This data set holds 6 crystals of three elements with their median optical transition energy and reflectance at 589 nm, all calculated with MGGAC using VASP 6.6.1. Before these calculations, all structures were relaxed with HSE06.

| crystal | structure | median optical transition energy (eV) | reflectance at 589 nm (%) |
|---|---|---|---|
| B2AsP | P-4m2 | 6.7 | 24.66 |
| Si5SnN8 | Pm | 10.6 | 11.23 |
| ZnSnP2 | I-42d | 5.0 | 29.34 |
| Li3NbO4 | I-43m | 9.5 | 11.58 |
| Li3TaO4 | I-43m | 10.3 | 10.40 |
| Li3BiO4 | I-43m | 8.5 | 13.19 |

Of all entries, Si5SnN8 had the highest median optical transition energy, at 10.6 eV, and ZnSnP2 the lowest, at 5.0 eV. Where the median optical transition energy was higher, the reflectance at 589 nm was mostly lower. Not every pair followed it. Si5SnN8 had a higher median optical transition energy than Li3TaO4 (10.6 eV against 10.3 eV), but a reflectance at 589 nm of 11.23 %, which was higher than the 10.40 % of Li3TaO4. The 3 crystals that contain oxygen had a mean median optical transition energy of 9.4 eV, the others one of 7.4 eV.